# Net spin moments per atom of crystals of space group R-3m

The table below holds 11 crystals of space group R-3m. Its columns give the net spin moments per atom. The values come from calculations with LDA in CP2K 2026.2. The geometries come from an earlier relaxation with PBEsol. The mean atomic mass follows from the formula, not from the calculations.

| crystal | mean atomic mass (u) | net moment per atom (μB) |
|---|---|---|
| K4MoPbCl12 | 49.16 | 0.00 |
| Rb4MoPbCl12 | 59.47 | 0.00 |
| NiCu | 61.12 | 0.00 |
| Cs4MoPbCl12 | 70.01 | 0.00 |
| Tl4MoPbCl12 | 85.89 | 0.00 |
| Cs4NiAs2Cl12 | 61.35 | 0.11 |
| Cs4MnAs2Cl12 | 61.15 | 0.26 |
| Mn2GaCo4Si | 55.43 | 1.13 |
| Mn2GaCo4Ge | 61.00 | 1.14 |
| Mn2GaCo4Sn | 66.76 | 1.15 |
| Mn2GaCo4Pb | 77.82 | 1.16 |

Compare the net spin moment per atom with the mean atomic mass. No clear pattern connects the two in this table. Mn2GaCo4Ge and Mn2GaCo4Pb have nearly the same net spin moment per atom: 1.14 μB and 1.16 μB. Their mean atomic mass differs clearly: 61.00 u against 77.82 u. Among the crystals that contain gallium, 4 in all, the mean net spin moment per atom is 1.15 μB. Among the remaining ones it is 0.05 μB. In Mn2GaCo4Si 1.13 μB, Mn2GaCo4Ge 1.14 μB, Mn2GaCo4Sn 1.15 μB, Mn2GaCo4Pb 1.16 μB, one element moves down its group. At each step the net spin moment per atom increases.